## Results for point defects in crystals that contain oxygen: maximum shift of a host atom and outward shift of the neighbours

The table lists the maximum shift of a host atom and outward shift of the neighbours of 8 point defects in crystals that contain oxygen. All values come from calculations with rigid-ion Morse in LAMMPS 22 Jul 2025.

```
crystal,crystal structure,defect,max. shift of a host atom (Å),mean outward shift of neighbours (Å)
SiGeSn2O8,Immm,"Si-on-Sn antisite, cell of 24 atoms",0.3,-0.125
GeSn3O8,P2/m,"Sn-on-Ge antisite, cell of 48 atoms",0.1,0.109
Si3GeO8,C2,"Ge-on-Si antisite (site 1 of 2), cell of 24 atoms",0.1,0.105
Si2GeSnO8,Cmmm,"Ge-on-Si antisite, cell of 24 atoms",0.0,0.035
Mg3ZnO4,Pm,"Zn-on-Mg antisite (site 2 of 3), cell of 32 atoms",0.0,-0.025
MgZn2O3,P3m1,"Mg-on-Zn antisite (site 3 of 4), cell of 36 atoms",0.0,0.024
MgZnO2,R-3m,"Mg-on-Zn antisite, −1.5% biaxial strain in the (0001) plane, cell of 28 atoms",0.0,0.015
Mg2ZnO3,P-3m1,"Mg-on-Zn antisite, cell of 48 atoms",0.0,0.013
```

The table places the Sn-on-Ge antisite in GeSn3O8 at the top in outward shift of the neighbours with 0.109 Å and the Si-on-Sn antisite in SiGeSn2O8 at the bottom with -0.125 Å. No clear pattern connects the outward shifts of the neighbours in this table with the maximum shifts of a host atom.